Listed below are 10 crystals of space group C2/m with their effective hole mass and volume per atom, all calculated with PBE in the unnamed code.

| crystal | hole mass (mₑ) | volume per atom (Å³) |
|---|---|---|
| Cs4NbBiBr4Cl8 | 2.60 | 38.978 |
| Li3AlGa2O6 | 1.71 | 8.874 |
| HfTiZn2O6 | 0.85 | 12.720 |
| Sc3GaIn2N6 | 0.62 | 11.782 |
| Al2Ga3InN6 | 0.57 | 9.903 |
| Y2Sc2InN5 | 0.52 | 13.129 |
| Sc3Ga2N5 | 0.46 | 10.887 |
| Sc3In2N5 | 0.45 | 12.121 |
| Sc3Al2N5 | 0.42 | 10.393 |
| Y6AlN7 | 0.40 | 14.023 |

No clear relation between volume per atom and effective hole mass appears in this table. Splitting the table, the 7 crystals that contain nitrogen average 0.49 mₑ in effective hole mass, while the others average 1.72 mₑ. At 2.60 mₑ, the effective hole mass of Cs4NbBiBr4Cl8 is the largest listed. Y6AlN7 sits at the other end with 0.40 mₑ.